For 10 crystals that contain indium, the table gives the Young's modulus, mean nearest-neighbour distance and Poisson's ratio as calculated with MACE-MPA-0+D3(BJ) in MACE.

| crystal | Young's modulus (GPa) | mean nearest-neighbour distance (Å) | Poisson's ratio |
|---|---|---|---|
| Sc4AlInN6 (C2/m) | 358 | 2.1765 | 0.2267 |
| YSc4In2N7 (Cm) | 299 | 2.2471 | 0.2273 |
| ScInN2 (Fd-3m) | 283 | 2.2642 | 0.2466 |
| Lu2AlGaIn2N6 (Pm) | 277 | 2.1861 | 0.2754 |
| AlGa5In2O12 (P1) | 162 | 1.8943 | 0.3110 |
| ScInCu2O4 (P-31m) | 94 | 1.9221 | 0.3811 |
| AlIn2AsP2 (P3m1) | 79 | 2.4949 | 0.3237 |
| Zn3In3AsP2Te3 (Cm) | 59 | 2.4853 | 0.3373 |
| In3Sb3Te2SeS6 (Cm) | 43 | 2.6800 | 0.2849 |
| InSb3Te3Se3 (Cm) | 39 | 2.8608 | 0.3200 |

The table shows a tendency for Poisson's ratio to fall where Young's modulus rises. Compare ScInCu2O4 with In3Sb3Te2SeS6: ScInCu2O4 has the higher Young's modulus, 94 GPa against 43 GPa, while its Poisson's ratio of 0.3811 is higher than the 0.2849 of In3Sb3Te2SeS6. For Poisson's ratio, the values run between 0.2267 for Sc4AlInN6 and 0.3811 for ScInCu2O4. A mean Poisson's ratio of 0.2440 holds for the 4 crystals that contain nitrogen, against 0.3263 for the remaining ones.